This memo covers 9 crystals of space group Pm. For each one the table gives formation energy and bulk modulus, as calculated with MACE-MPA-0 in MACE 0.3.16.

```
crystal	formation energy (eV/atom)	bulk modulus (GPa)
AlIn3SbAs2P	-0.246	56
YAlGa2As4	-0.468	57
La8Se3S3N4	-1.928	57
Mg2ZnCdS2O2	-1.516	72
NiCuAg4Sn2	0.039	82
LiAl2FeNi2	-0.328	108
Zr2HfNiSi4	-0.636	129
Hf4PtSi3	-0.885	154
Nb3PtSi4	-0.438	171
```

We could not find any clear link between bulk modulus and formation energy in these results.